# Young's modulus, Poisson's ratio and elastic constant C11 for a set of crystals that contain silver

Calculations with UPET 0.3.1 at the PET-OMat-S level have now been completed for 16 crystals that contain silver, and the table gives their Young's modulus, Poisson's ratio and elastic constant C11.

| crystal | structure | Young's modulus (GPa) | Poisson's ratio | C11 (GPa) |
|---|---|---|---|---|
| Al5AgWMo | P4/mmm | 216.6 | 0.249 | 233 |
| MgAg3 | Cu3Au type | 69.9 | 0.344 | 94 |
| Co2AgRh | P3m1 | 170.6 | 0.322 | 278 |
| AlCu2Ag | P-3m1 | 92.1 | 0.360 | 151 |
| Co2AgIr | P3m1 | 186.7 | 0.324 | 328 |
| AgPb | CsCl type | 16.6 | 0.441 | 49 |
| Co2CuAg | P3m1 | 140.6 | 0.334 | 239 |
| MgAg2SiSe4 | I-42m | 40.2 | 0.360 | 60 |
| Li2TlAg | Heusler | 35.0 | 0.332 | 40 |
| LiAgPd2 | Heusler | 41.5 | 0.428 | 98 |
| CdNi2Ag2Ge | P-6m2 | 85.5 | 0.373 | 170 |
| Sc2AgAsSe2 | I-4m2 | 17.9 | 0.438 | 63 |
| CoAg | WC type | 116.2 | 0.345 | 206 |
| Ag4PtIr3 | P-6m2 | 164.7 | 0.350 | 339 |
| Ag4Pt3Ir | P-6m2 | 153.9 | 0.347 | 303 |
| SrAg2As2 | P4/nmm | 48.2 | 0.370 | 82 |

Crystals with a higher elastic constant C11 mostly have a higher Young's modulus as well, though not in every case. Against this trend, Ag4PtIr3 has a higher elastic constant C11 than Al5AgWMo (339 GPa and 233 GPa), but its Young's modulus of 164.7 GPa is lower than the 216.6 GPa of Al5AgWMo. On average, the elastic constant C11 comes to 323 GPa for the 3 crystals that contain iridium, against 136 GPa for the rest. For elastic constant C11, the range runs from 40 GPa for Li2TlAg up to 339 GPa for Ag4PtIr3. From calculations of this kind alone, it cannot be said whether every one of these crystals can be made. Some exist only on paper.